**Results for crystals of space group P2/m that contain nickel: lattice parameter a, degree of spin polarisation near the Fermi level and lattice parameter b**

Values of lattice parameter a, degree of spin polarisation near the Fermi level and lattice parameter b were calculated for 8 crystals of space group P2/m that contain nickel using PBEsol in the unnamed plane-wave code and are tabulated here.

| crystal | a (Å) | degree of spin polarisation (%) | b (Å) |
|---|---|---|---|
| Fe5Co2Ni3 | 4.30 | 36.0 | 2.472 |
| Fe5CoNi4 | 4.31 | 30.8 | 2.461 |
| FeNiP4 | 4.77 | 21.6 | 2.929 |
| Co3Ni4Cu | 4.91 | 72.4 | 3.483 |
| AlCo3Ni4 | 4.94 | 66.2 | 3.498 |
| Co3Ni4Pd | 5.01 | 73.2 | 3.520 |
| Co3Ni4Pt | 5.02 | 70.7 | 3.529 |
| MnFe4Ni5 | 6.07 | 12.2 | 2.457 |

Of the crystals in the table, Co3Ni4Pd has the highest degree of spin polarisation near the Fermi level, at 73.2 %, and MnFe4Ni5 has the lowest degree of spin polarisation near the Fermi level, at 12.2 %. As a rule, the lattice parameter b rises as the degree of spin polarisation near the Fermi level rises, although individual crystals deviate. Compare Fe5Co2Ni3 and FeNiP4: the degree of spin polarisation near the Fermi level is 36.0 % for Fe5Co2Ni3 and 21.6 % for FeNiP4, so Fe5Co2Ni3 has the higher degree of spin polarisation near the Fermi level. Its lattice parameter b is nevertheless smaller, at 2.472 Å against 2.929 Å. A mean degree of spin polarisation near the Fermi level of 25.1 % is found for the 4 crystals that contain iron. The other crystals average 70.6 %.